Results for films that contain barium: surface energy and mean nearest-neighbour distance

For this report I calculated the surface energy and mean nearest-neighbour distance of 12 films that contain barium with PET-OMat-S, using UPET 0.3.1, and the results are collected in the table.

| crystal | crystal structure | film | surface energy (J/m²) | mean nearest-neighbour distance (Å) |
|---|---|---|---|---|
| BaFe2As2(101) | I4/mmm | 11.4 Å | 0.821 | 2.5335 |
| BaGeF6(11-20) | R-3m | 3.7 Å | 0.257 | 1.9475 |
| BaLi2Ga2(100) | I4/mmm | 4.9 Å | 0.384 | 2.8366 |
| BaZrS3(100) | Pnma | 7.1 Å | 0.411 | 2.5725 |
| BaCl2(001) | Pnma | 14.0 Å | 0.207 | 3.0987 |
| Ba2Ca5(100) | C2/m | 13.1 Å | 0.331 | 3.8932 |
| BaTiSe3(11-20) | P3m1 | 4.5 Å | -0.086 | 2.5299 |
| BaZn2P2(100) | I4/mmm | 4.0 Å | 0.526 | 2.5131 |
| BaGe2(110) | I4_1/amd | 10.0 Å | 0.442 | 2.7702 |
| BaZn2Ga2(100) | P4/nmm | 9.0 Å | 0.623 | 2.7989 |
| BaSi2(001) | P4_332 | 5.0 Å | 0.530 | 2.6712 |
| BaRu2As2(101) | I4/mmm | 7.8 Å | 1.107 | 2.6153 |

As far as this table shows, the mean nearest-neighbour distance does not follow the surface energy in any obvious way. I found the highest surface energy for BaRu2As2(101), at 1.107 J/m², while the lowest belongs to BaTiSe3(11-20), at -0.086 J/m².